**Table of maximum shift of a host atom, maximum gap near the Fermi level and outward shift of the neighbours for point defects in crystals that contain nitrogen**

Listed are 13 point defects in crystals that contain nitrogen with their maximum shift of a host atom, maximum gap near the Fermi level and outward shift of the neighbours, each calculated with PBE in VASP 6.6.1.

| crystal | crystal structure | defect | max. shift of a host atom (Å) | max. gap near the Fermi level (eV) | mean outward shift of neighbours (Å) |
|---|---|---|---|---|---|
| Si3N4 | P6_3/m | Si vacancy, cell of 27 atoms | 0.2 | 3.37 | 0.132 |
| GaN | wurtzite | N vacancy, cell of 35 atoms | 0.1 | 2.05 | -0.048 |
| ScInN2 | R-3m | In-on-Sc antisite, cell of 28 atoms | 0.1 | 1.65 | 0.046 |
| Mg2SiGeN4 | Pc | Ge-on-N antisite (site 2 of 4), cell of 32 atoms | 0.6 | 1.63 | 0.362 |
| Al6P5N | P31m | N-on-P antisite (site 1 of 2), cell of 36 atoms | 0.3 | 1.53 | -0.333 |
| Si5GeN8 | R-3m | N vacancy (next to 1 Ge and 3 Si), cell of 27 atoms | 0.2 | 0.84 | -0.014 |
| GaIn3N4 | P3m1 | N vacancy (site 3 of 4), cell of 31 atoms | 0.1 | 0.77 | -0.055 |
| YSc2InN4 | Pmm2 | Y-on-Sc antisite (site 1 of 2), cell of 32 atoms | 0.1 | 0.75 | 0.063 |
| Y2Sc2AlN5 | Cm | Al-on-Y antisite (site 1 of 2), cell of 30 atoms | 0.2 | 0.65 | -0.096 |
| Ga4InN5 | R3m | In-on-Ga antisite (site 3 of 4), cell of 30 atoms | 0.2 | 0.51 | 0.154 |
| Hf3Ge3N8 | Imm2 | Ge-on-Hf antisite (4-fold site), cell of 28 atoms | 0.1 | 0.40 | -0.080 |
| In2PN | R3m | N vacancy (site 2 of 2), cell of 31 atoms | 0.2 | 0.24 | 0.018 |
| Sc2GaN3 | P-3m1 | N vacancy (next to 3 Ga and 3 Sc), cell of 23 atoms | 0.1 | 0.21 | 0.045 |

The outward shift of the neighbours of the Ge-on-N antisite in Mg2SiGeN4, 0.362 Å, is the largest in the table, and that of the N-on-P antisite in Al6P5N, -0.333 Å, is the smallest. The maximum gap near the Fermi level does not follow the outward shift of the neighbours in any clear way here.